**Degree of spin polarisation near the Fermi level and density of states near the Fermi level of crystals that contain oxygen**

Below are the calculated degree of spin polarisation near the Fermi level and density of states near the Fermi level of 15 crystals that contain oxygen. The calculations used PBEsol as implemented in VASP. The mean atomic mass depends only on the formula of a crystal and is therefore not part of the calculated results.

| crystal | degree of spin polarisation (%) | mean atomic mass (u) | DOS within 0.2 eV of the Fermi level (states/eV per atom) |
|---|---|---|---|
| KZr2TiO6 (Amm2) | 99.98 | 36.5 | 0.5 |
| AlIn2FeO6 (C2/m) | 63.94 | 40.8 | 0.4 |
| CrNiBi2O6 (P4mm) | 72.35 | 62.5 | 0.4 |
| TiAl2BiO6 (R32) | 99.70 | 40.7 | 0.3 |
| Sr2FeSeO6 (Fm-3m) | 34.23 | 40.6 | 0.1 |
| Sc2TiInO6 (R3) | 66.22 | 34.9 | 0.4 |
| VFeO3 (R32) | 0.92 | 31.0 | 0.9 |
| FeHgPb2O4 (P4/mmm) | 73.67 | 91.9 | 0.3 |
| Zn4CuO5 (Imm2) | 69.99 | 40.5 | 0.4 |
| NbVO4 (P-4m2) | 84.05 | 34.6 | 0.3 |
| BaLaCo2O6 (P4/mmm) | 77.89 | 49.0 | 0.8 |
| NaCoTeO (R3m) | 50.73 | 56.4 | 0.7 |
| Ba2CoCu2Se2O2 (I4/mmm) | 58.27 | 72.3 | 0.5 |
| ScFeBi2O6 (P4/mmm) | 77.01 | 61.5 | 0.5 |
| RbV2BiO6 (I-42m) | 1.96 | 49.2 | 0.4 |

The degree of spin polarisation near the Fermi level ranges from 0.92 % for VFeO3 to 99.98 % for KZr2TiO6. In this table, density of states near the Fermi level and degree of spin polarisation near the Fermi level show no clear relation to each other. Of the crystals in the table, 3 contain vanadium. Their mean degree of spin polarisation near the Fermi level is 28.98 %, against 70.33 % for the others.